### Calculated minimum direct gap, shear modulus and elastic constant C12 of crystals of two elements

The table below gives the calculated minimum direct gap, shear modulus and elastic constant C12 of 9 crystals of two elements, obtained with PBE+D4 in VASP 6.6.1.

| crystal | structure | minimum direct gap (eV) | shear modulus (GPa) | C12 (GPa) |
|---|---|---|---|---|
| ZnO | wurtzite | 0.753 | 39 | 116.20 |
| AlP | zinc blende | 3.352 | 47 | 68.27 |
| AlAs | wurtzite | 1.796 | 39 | 51.78 |
| GaAs | zinc blende | 0.478 | 43 | 50.35 |
| GaAs | wurtzite | 0.476 | 42 | 45.82 |
| AlSb | zinc blende | 1.549 | 29 | 41.64 |
| MgBr2 | CdI2 type | 4.382 | 11 | 16.55 |
| MgI2 | CdI2 type | 3.741 | 10 | 13.99 |
| CsBr | rock salt | 4.353 | 5 | 3.33 |

On the whole, the elastic constant C12 is higher where the shear modulus is higher. One exception is GaAs (zinc blende), whose shear modulus of 43 GPa is higher than the 39 GPa of ZnO, whilst its elastic constant C12, 50.35 GPa, is lower than 116.20 GPa.

The mean elastic constant C12 is 71.27 GPa for the 3 crystals that have the wurtzite structure and 32.35 GPa for the others. ZnO has the highest elastic constant C12 in the table (116.20 GPa), and CsBr the lowest elastic constant C12 (3.33 GPa).